Calculations with PET-OMAD-S in UPET 0.3.1 were carried out for 8 crystals that contain gallium. The table gives the resulting formation energy and mean nearest-neighbour distance. The column for mean atomic mass is computed from the formula of each crystal and is independent of the method used. Whether all of these crystals can actually be prepared is not determined by the calculations, and several of them exist only on paper.

```
crystal             formation energy (eV/atom)  mean atomic mass (u)  mean nearest-neighbour distance (Å)
Ga2In2SbAs3 (Amm2)                     -0.1801                  89.5                                2.542
Li2AlGaSe4 (I-4)                       -0.9680                  53.3                                2.431
Sc10GaInN12 (C2/m)                     -1.7267                  33.4                                2.206
Al7GaAs6P2 (Imm2)                      -0.4404                  48.1                                2.415
LuYGaN3 (Imm2)                         -1.1233                  62.6                                2.222
Al2GaP3 (I-4m2)                        -0.5111                  36.1                                2.363
Ga7Sb4As3 (Cm)                         -0.1863                  85.7                                2.519
Ga2SbAs3 (P3m1)                        -0.0516                  81.0                                2.498
```

As a rule, the crystals whose mean nearest-neighbour distance is larger are also those whose formation energy is higher. The tendency is not without exceptions. Not every pair follows the trend, however. Ga2In2SbAs3 has a larger mean nearest-neighbour distance than Ga2SbAs3, with 2.542 Å compared with 2.498 Å, but its formation energy of -0.1801 eV/atom is lower than the -0.0516 eV/atom of Ga2SbAs3. Dividing the table into the 4 crystals that contain arsenic and the remainder gives mean formation energies of -0.2146 eV/atom and -1.0823 eV/atom, respectively. Of the crystals in the table, Ga2SbAs3 has the highest formation energy at -0.0516 eV/atom, and Sc10GaInN12 the lowest at -1.7267 eV/atom.